Crystals of three elements compared by minimum direct gap, volume per atom and formation energy

The table below lists the minimum direct gap, volume per atom and formation energy of 6 crystals of three elements, as calculated with BEEF-vdW in VASP 6.6.1.

```
crystal	minimum direct gap (eV)	volume per atom (Å³)	formation energy (eV/atom)
CuBiS2 (I-42d)	0.586	25.403	-0.246
NaBeBi (P6_3/mmc)	0.703	25.533	0.051
GaCuS2 (I-42d)	0.734	19.538	-0.636
Bi2SeO2 (I4/mmm)	1.289	19.526	-1.018
ScCuS2 (I-42d)	1.469	21.653	-1.235
Sr2SnO4 (I4/mmm)	2.915	15.548	-2.467
```

NaBeBi stands at the upper end of the range, with a volume per atom of 25.533 Å³, and Sr2SnO4 at the lower end, with 15.548 Å³. A higher formation energy is, for the most part, accompanied by a larger volume per atom. GaCuS2 departs from this tendency. Its formation energy is higher than that of ScCuS2 (-0.636 eV/atom against -1.235 eV/atom), yet its volume per atom is smaller (19.538 Å³ against 21.653 Å³). The 3 crystals that contain bismuth have a mean volume per atom of 23.487 Å³, compared with 18.913 Å³ for the remainder.